### Calculated formation energy and density of states near the Fermi level of crystals of three elements

We calculate the formation energy and density of states near the Fermi level of 10 crystals of three elements. We use vdW-DF-cx and run the calculations in SIESTA 5.4.2. The table below shows the results. We list the mean atomic mass for comparison. It comes from the formula, not from the calculations.

| crystal | structure | mean atomic mass (u) | formation energy (eV/atom) | DOS within 0.2 eV of the Fermi level (states/eV per atom) |
|---|---|---|---|---|
| ZnSiN2 | P-6m2 | 30.4 | 0.162 | 0.263 |
| TiNbO4 | Cmmm | 34.1 | −3.008 | 0.559 |
| ZnCu3O4 | Pmm2 | 40.0 | −0.752 | 0.599 |
| TiNbN2 | Pmm2 | 42.2 | −1.691 | 0.612 |
| TiSnS4 | P2/m | 49.1 | −1.016 | 0.189 |
| BaInH3 | cubic perovskite | 51.0 | −0.166 | 0.362 |
| LiTlGe | half-Heusler | 94.6 | −0.080 | 0.135 |
| CuAg5Sn2 | Pmm2 | 105.0 | 0.008 | 0.278 |
| BiPTe | P3m1 | 122.5 | 0.069 | 0.053 |
| In3SbTe6 | R3m | 123.2 | −0.240 | 0.297 |

The density of states near the Fermi level ranges from 0.053 states/eV per atom for BiPTe to 0.612 states/eV per atom for TiNbN2. Crystals with a higher formation energy mostly have a lower density of states near the Fermi level. An exception is BaInH3 against TiSnS4: BaInH3 has the higher formation energy of the two (−0.166 eV/atom against −1.016 eV/atom), yet its density of states near the Fermi level of 0.362 states/eV per atom is higher than that of TiSnS4 (0.189 states/eV per atom). The 3 crystals that contain titanium have a mean density of states near the Fermi level of 0.453 states/eV per atom. The others have a mean of 0.284 states/eV per atom.